Volume per atom and density of crystals that contain indium

I ran PBEsol calculations in SIESTA for 10 crystals that contain indium and collected their volume per atom and density in the table below. Mean atomic mass is fixed by the formula, so it is not a result of these calculations.

| crystal | volume per atom (Å³) | density (g/cm³) | mean atomic mass (u) |
|---|---|---|---|
| GaInO3 (P6_3/mmc) | 11.781 | 6.555 | 46.5 |
| AlIn3O6 (Cm) | 12.878 | 6.027 | 46.7 |
| Zn2GaIn3O8 (R-3m) | 12.314 | 6.482 | 48.1 |
| ScInSeS2 (P2/m) | 22.551 | 4.460 | 60.6 |
| InO (I4/mmm) | 18.464 | 5.882 | 65.4 |
| InCuSeS (Pmm2) | 22.679 | 5.297 | 72.3 |
| AlIn6As2P5 (I4mm) | 21.063 | 5.747 | 72.9 |
| GaIn3As4 (Cm) | 27.298 | 5.428 | 89.2 |
| InTe (Immm) | 29.403 | 6.845 | 121.2 |
| InAuSn (half-Heusler) | 24.283 | 9.813 | 143.5 |

The data show a positive link between volume per atom and mean atomic mass, although some crystals may not follow it. Not every crystal fits. Compared with Zn2GaIn3O8, AlIn3O6 has a larger volume per atom (12.878 Å³ versus 12.314 Å³) but a lower mean atomic mass (46.7 u versus 48.1 u). I find the largest volume per atom for InTe, 29.403 Å³, and the smallest volume per atom for GaInO3, 11.781 Å³.